The table lists 11 crystals of four elements with their effective hole mass and volume per atom. All values come from AM05 calculations run in SIESTA.

```
crystal,structure,hole mass (mₑ),volume per atom (Å³)
Cs4RbCa2As3,I4/mmm,0.699,38.4
Cs2TaAgS4,Fddd,1.695,32.8
SiGe2PbO8,P3m1,2.752,23.0
Al2GaAsP2,Cm,0.353,21.5
Li3LaAsP,P3m1,0.458,18.3
BaSr2Zr3O9,P-3m1,1.216,14.3
Sc2AlGaN4,I-4,2.696,12.6
Li2VBiO6,R3,1.440,11.3
LuScP2O8,I-4m2,2.646,11.0
Mg2GeSnO6,R3,2.048,10.7
ZnBe3SO3,Pm,0.582,10.0
```

SiGe2PbO8 has the largest effective hole mass here, 2.752 mₑ. Al2GaAsP2 has the smallest, 0.353 mₑ. Now compare the volume per atom with the effective hole mass. In this table there is no clear relation between them. Take the 3 crystals that contain arsenic as one group. Their effective hole mass averages 0.503 mₑ. Everything else averages 1.884 mₑ.